Calculations with r2SCAN, carried out in the unnamed code, provided the Drude plasma energy and density of the 14 crystals that contain molybdenum given in the table.

```
crystal           Drude plasma energy (eV)  density (g/cm³)
Mo2PN (P-6m2)                        4.994             8.12
VMoN (I4_1md)                        3.300             8.02
Zr2MoC2N (P3m1)                      3.135             7.37
TaWMoP3 (R3)                         4.884            10.30
WMoSi2Ge2 (P4mm)                     2.337             9.38
NbPtMo2 (P4/mmm)                     7.132            12.44
TiMo3 (P2/m)                         6.522             8.92
TaMo5 (P4/mmm)                       7.250            11.44
MoSiGe (Fdd2)                        1.884             7.66
TiMo (P2_1/m)                        5.127             7.49
MoB2 (P6/mmm)                        8.435             7.45
IrMo (Pmma)                          6.993            16.25
WMoGe (P3m1)                         3.901            12.48
Pt5Mo (P-62m)                        3.907            19.44
```

With 8.435 eV, MoB2 has the highest Drude plasma energy of all crystals in the table, whereas the Drude plasma energy of MoSiGe is lowest, at 1.884 eV. For the crystals in the table, the Drude plasma energy gives no clear indication of the density. A mean Drude plasma energy of 2.707 eV is obtained for the 3 crystals that contain germanium, compared with 5.607 eV for the rest. It should be kept in mind that these calculations give no indication of whether all of the crystals can be prepared. Some of them exist only on paper.